**Films that contain antimony and their calculated electron affinity, minimum direct gap, mean nearest-neighbour distance and surface energy**

We consider 6 films that contain antimony. Their electron affinity, minimum direct gap, mean nearest-neighbour distance and surface energy were calculated at the LDA level with the unnamed code and are listed in the table.

| crystal | crystal structure | film | electron affinity (eV) | minimum direct gap (eV) | mean nearest-neighbour distance (Å) | surface energy (J/m²) |
|---|---|---|---|---|---|---|
| GaInSbAs(11-20) | R3m | 4.3 Å | 3.9 | 1.4 | 2.495 | 0.43 |
| Al2InBSb4(11-20) | R3m | 8.4 Å | 4.3 | 0.7 | 2.500 | 0.48 |
| GaSb(11-20) | wurtzite | 8.5 Å | 4.1 | 1.3 | 2.596 | 0.57 |
| Li3Sb(11-20) | P6_3/mmc | 4.6 Å | 2.8 | 0.8 | 2.630 | 0.58 |
| InSb(110) | zinc blende | 13.7 Å | 4.2 | 0.5 | 2.783 | 0.52 |
| K3Sb(110) | Fm-3m | 8.7 Å | 2.9 | 0.3 | 3.383 | 0.36 |

The mean nearest-neighbour distance and the minimum direct gap broadly move in opposite directions: a larger mean nearest-neighbour distance usually goes with a smaller minimum direct gap. GaSb(11-20) runs against this trend. Its mean nearest-neighbour distance is larger than that of Al2InBSb4(11-20) (2.596 Å against 2.500 Å), yet its minimum direct gap is larger (1.3 eV against 0.7 eV). The largest minimum direct gap in the table belongs to GaInSbAs(11-20) (1.4 eV), and the smallest to K3Sb(110) (0.3 eV).